Calculations with PBEsol in VASP gave the density of states near the Fermi level and change in volume per atom of the 12 point defects in crystals that contain molybdenum listed here.

| crystal | crystal structure | defect | DOS within 0.4 eV of the Fermi level (states/eV per atom) | change in volume (%) |
|---|---|---|---|---|
| WMoSi4 | P2_1/m | 12.5% Bi | 0.2 | 8.8 |
| Nb3MoN4 | Pmm2 | 16.7% Sb | 0.4 | 3.9 |
| NbMoN2 | P-6m2 | 6.25% C | 0.4 | 0.2 |
| WMo3N4 | P-6m2 | 6.25% O | 0.4 | 0.5 |
| MoSiC2 | R3m | Al-doped, cell of 28 atoms | 0.4 | 1.0 |
| W3Mo | Cmmm | 8.33% Zr | 0.5 | 1.6 |
| WMo | Pmmm | 12.5% Zr | 0.5 | 1.5 |
| WMo3 | Cmmm | 16.7% Ta | 0.5 | 1.6 |
| W5Mo3 | C2/m | 11.1% Re | 0.6 | -0.2 |
| WMo2 | CdI2 type | 25% Cr | 0.7 | -2.2 |
| CrAlMo | I4mm | 20% Si | 0.8 | -1.7 |
| ReMo3 | P4/mmm | 4.17% Ta | 0.8 | 0.4 |

WMoSi4 with 12.5% Bi showed the largest change in volume per atom in the table (8.8 %), while the smallest change in volume per atom, -2.2 %, was found for WMo2 with 25% Cr. The crystals with the higher density of states near the Fermi level generally had the smaller change in volume per atom. The tendency did not hold for W3Mo with 8.33% Zr and NbMoN2 with 6.25% C. With a higher density of states near the Fermi level (0.5 states/eV per atom against 0.4 states/eV per atom), W3Mo with 8.33% Zr nevertheless had the larger change in volume per atom of the two (1.6 % against 0.2 %).